Calculated longitudinal speed of sound and c-axis phonon-limited resistivity at 300 K for crystals of space group P6_3mc that contain carbon

Each row is one of 10 crystals of space group P6_3mc that contain carbon. The columns give longitudinal speed of sound and c-axis phonon-limited resistivity at 300 K. Every value was calculated with PBEsol, using the unnamed code.

| crystal | longitudinal speed of sound (km/s) | c-axis phonon-limited resistivity at 300 K (μΩ cm) |
|---|---|---|
| TaSiC2 | 6.5 | 19.32 |
| TiAlMoC | 7.8 | 64.08 |
| ZrTaAlC | 6.2 | 18.34 |
| TiRuWC | 5.8 | 53.19 |
| TaAlMoC | 6.3 | 47.20 |
| ZrAlWC | 6.1 | 103.94 |
| TiMoSiC | 7.8 | 26.25 |
| NbSiC2 | 7.9 | 31.81 |
| TiAlWC | 6.6 | 68.99 |
| NbAlWC | 6.3 | 41.38 |

Knowing the longitudinal speed of sound of a crystal here says little about its c-axis phonon-limited resistivity at 300 K. NbSiC2 has the highest longitudinal speed of sound in the table: 7.9 km/s. TiRuWC has the lowest: 5.8 km/s.